# Calculated minimum direct gap and mean nearest-neighbour distance of crystals of four elements

For 13 crystals of four elements, the minimum direct gap and mean nearest-neighbour distance were determined by calculation. The method was r2SCAN+rVV10 and the code was VASP.

```
crystal      structure  minimum direct gap (eV)  mean nearest-neighbour distance (Å)
SrLi2Ta2O7      I4/mmm                    3.092                               2.0308
PtSnSe2S2         P3m1                    1.526                               2.5346
Ba2TiPbO6       P4/mmm                    1.650                               2.1832
GeBi2As2I2        R-3m                    0.291                               2.9724
NaCNO               Cm                    5.194                               1.4931
SiGeSnO6            P2                    3.550                               1.6884
YScGaN3           I4mm                    1.032                               2.1387
W2Mo2Te5Se3       P3m1                    0.775                               2.6349
ZrPtSe2S2        P-3m1                    0.961                               2.5390
CdGe2SnO7           C2                    2.764                               1.8144
PtIClO8             R3                    0.439                               1.6942
WMoSe2S2            Pm                    1.604                               2.4479
ScGe2SbTe5        P3m1                    0.414                               2.9228
```

The mean nearest-neighbour distance and the minimum direct gap broadly move in opposite directions: where the former is larger, the latter is usually smaller. WMoSe2S2 and PtIClO8 run counter to this tendency. The mean nearest-neighbour distance of WMoSe2S2 (2.4479 Å) exceeds that of PtIClO8 (1.6942 Å), whereas the minimum direct gap of WMoSe2S2 (1.604 eV) is larger than that of PtIClO8 (0.439 eV). Across the table, the minimum direct gap spans from 0.291 eV in GeBi2As2I2 up to 5.194 eV in NaCNO.